# Calculated degree of spin polarisation near the Fermi level, density of states near the Fermi level and maximum atomic spin moment of crystals that contain cobalt

This table records the degree of spin polarisation near the Fermi level, density of states near the Fermi level and maximum atomic spin moment calculated for 9 crystals that contain cobalt. FLEUR was used with PBEsol throughout. Structural relaxation had been done beforehand with PBE. Unlike the other columns, the mean atomic mass followed directly from the chemical formula.

| crystal | mean atomic mass (u) | degree of spin polarisation (%) | DOS within 0.2 eV of the Fermi level (states/eV per atom) | max. spin moment of an atom (μB) |
|---|---|---|---|---|
| MnCo2Ge (Heusler) | 61.36 | 95 | 0.332 | 2.98 |
| FeCoNi3Pt3 (P-4m2) | 109.51 | 68 | 1.215 | 3.05 |
| Mn2FeCo (F-43m) | 56.16 | 64 | 1.112 | 2.58 |
| Fe2Co3Pt3 (Pmmm) | 109.22 | 55 | 0.902 | 3.04 |
| Fe2Co3Cu3 (P-4m2) | 59.89 | 54 | 0.706 | 2.73 |
| SrCo2P2 (I4/mmm) | 53.49 | 28 | 0.684 | 0.39 |
| HfCo3P2 (P6/mmm) | 69.54 | 21 | 0.902 | 0.20 |
| CoIr (R-3m) | 125.58 | 14 | 1.384 | 1.56 |
| Co2Ir (C2/c) | 103.36 | 1 | 1.327 | 1.58 |

The maximum atomic spin moment tended to follow the degree of spin polarisation near the Fermi level. Crystals whose degree of spin polarisation near the Fermi level was higher generally showed a larger maximum atomic spin moment. SrCo2P2 and Co2Ir went against this. With a degree of spin polarisation near the Fermi level of 28 %, SrCo2P2 exceeded Co2Ir, at 1 %, yet the maximum atomic spin moment of SrCo2P2 was 0.39 μB and thus smaller than the 1.58 μB of Co2Ir. Averaged over the 4 crystals that contain iron, the maximum atomic spin moment was 2.85 μB. For the rest it was 1.34 μB. The largest maximum atomic spin moment in the table, 3.05 μB, was found for FeCoNi3Pt3. The smallest, 0.20 μB, was found for HfCo3P2.